Table of elastic constant C11, transverse speed of sound and maximum zone-centre phonon frequency without LO shift for elemental crystals

Listed here are 10 elemental crystals with their elastic constant C11, transverse speed of sound and maximum zone-centre phonon frequency without LO shift, as calculated with PBE in VASP.

| crystal | structure | C11 (GPa) | transverse speed of sound (km/s) | max. phonon at Γ, no LO shift (cm⁻¹) |
|---|---|---|---|---|
| Bi | R-3m | 66 | 1.072 | 101.0 |
| In | hcp | 42 | 0.718 | 101.3 |
| Te | P3_121 | 29 | 1.557 | 129.8 |
| Sb | R-3m | 89 | 1.936 | 145.5 |
| Sn | P6_3/mmc | 67 | 1.990 | 179.1 |
| Sc | hcp | 100 | 3.246 | 227.3 |
| Se | P3_221 | 8 | 1.203 | 229.9 |
| Ge | P4_32_12 | 138 | 2.764 | 268.9 |
| Ni | hcp | 325 | 2.924 | 283.9 |
| C | diamond | 1050 | 12.160 | 1290.6 |

On the whole, the transverse speed of sound is higher where the elastic constant C11 is higher. The transverse speed of sound of Bi is lower than that of Te (1.072 km/s against 1.557 km/s), even though Bi has the higher elastic constant C11 (66 GPa against 29 GPa). No crystal here exceeds the transverse speed of sound of C, which is 12.160 km/s, and none falls below that of In, which is 0.718 km/s.